Here are 14 crystals of space group P3m1 with their minimum direct gap and formation energy. The values come from r2SCAN calculations run in the unnamed plane-wave code. Not all of these crystals are necessarily makeable, and these calculations can't settle that. Some exist only on paper.

| crystal | minimum direct gap (eV) | formation energy (eV/atom) |
|---|---|---|
| AlIn4BN6 | 0.4 | -0.172 |
| Mg3Zn2HgO6 | 0.4 | -1.985 |
| Cd3Te2S | 0.6 | -0.608 |
| Zn3CdTe3Se | 0.7 | -0.579 |
| Sr3GeSe | 0.9 | -1.038 |
| TiAlCN | 1.0 | -0.971 |
| Zn4TeSe3 | 1.0 | -0.749 |
| SnC | 1.0 | 0.694 |
| Zn3Te2Se | 1.1 | -0.633 |
| Ca3SiSe | 1.1 | -0.960 |
| Pb4TeSe2S | 1.4 | -0.488 |
| GaB2P3 | 1.5 | -0.256 |
| Al2InAsP2 | 2.2 | -0.567 |
| MgCdS2 | 2.5 | -1.246 |

Within this table, knowing the formation energy doesn't help much in guessing the minimum direct gap. Of all the crystals here, Mg3Zn2HgO6 has the lowest formation energy, -1.985 eV/atom, and SnC the highest, 0.694 eV/atom.